**Results for crystals of space group P2/m: effective hole mass and band gap**

For 9 crystals of space group P2/m, the effective hole mass and band gap were computed with GPAW using PBE+D3(BJ). The values are collected in the table below. Only the mean atomic mass is independent of the calculations. It is obtained from the formula of each crystal.

<table>
<tr><th>crystal</th><th>mean atomic mass (u)</th><th>hole mass (mₑ)</th><th>band gap (eV)</th></tr>
<tr><td>BiSbTeSe2</td><td>123.3</td><td>0.1</td><td>0.31</td></tr>
<tr><td>MnPbI2Cl2</td><td>97.8</td><td>1.0</td><td>1.65</td></tr>
<tr><td>W2SeS3</td><td>90.5</td><td>0.7</td><td>0.80</td></tr>
<tr><td>Sn2Se3S</td><td>84.4</td><td>0.7</td><td>0.54</td></tr>
<tr><td>Hf2PtSnS8</td><td>77.3</td><td>0.6</td><td>0.69</td></tr>
<tr><td>Hf3SnS8</td><td>75.9</td><td>0.6</td><td>0.44</td></tr>
<tr><td>Ga4TeSe2S</td><td>74.6</td><td>0.2</td><td>0.77</td></tr>
<tr><td>ZrPtS4</td><td>69.1</td><td>0.5</td><td>0.57</td></tr>
<tr><td>GeSnS4</td><td>53.3</td><td>1.0</td><td>0.83</td></tr>
</table>

Crystals with a larger effective hole mass tend to have a larger band gap as well. The tendency is not without exceptions. Thus Sn2Se3S has a larger effective hole mass than Ga4TeSe2S (0.7 mₑ against 0.2 mₑ), yet its band gap is smaller: 0.54 eV compared with 0.77 eV. Of the crystals listed, MnPbI2Cl2 has the largest band gap, at 1.65 eV, and BiSbTeSe2 the smallest, at 0.31 eV.